Crystals that contain fluorine: calculated maximum atomic spin moment and mean nearest-neighbour distance

The following table gives calculated values for the maximum atomic spin moment and mean nearest-neighbour distance of 7 crystals that contain fluorine. The calculations were carried out in SIESTA with LDA+U.

| crystal | structure | max. spin moment of an atom (μB) | mean nearest-neighbour distance (Å) |
|---|---|---|---|
| MnF2 | rutile | 4.64 | 2.07 |
| RbMnF3 | cubic perovskite | 4.60 | 2.25 |
| FeF2 | rutile | 3.69 | 1.98 |
| VZnF5 | C2/c | 1.86 | 1.91 |
| MgV2ZnF10 | C2 | 1.86 | 1.91 |
| MgVF5 | C2/c | 1.86 | 1.91 |
| NiF2 | rutile | 1.74 | 1.96 |

Among these crystals, the maximum atomic spin moment is largest for MnF2 and smallest for NiF2, with values of 4.64 μB and 1.74 μB respectively. There is a general tendency for the mean nearest-neighbour distance to be larger where the maximum atomic spin moment is larger. The tendency does not hold for every pair. Compare VZnF5 and NiF2: VZnF5 has the larger maximum atomic spin moment (1.86 μB against 1.74 μB), while its mean nearest-neighbour distance is smaller (1.91 Å against 1.96 Å). The 3 crystals that contain vanadium have a mean maximum atomic spin moment of 1.86 μB, while the others have a mean of 3.67 μB.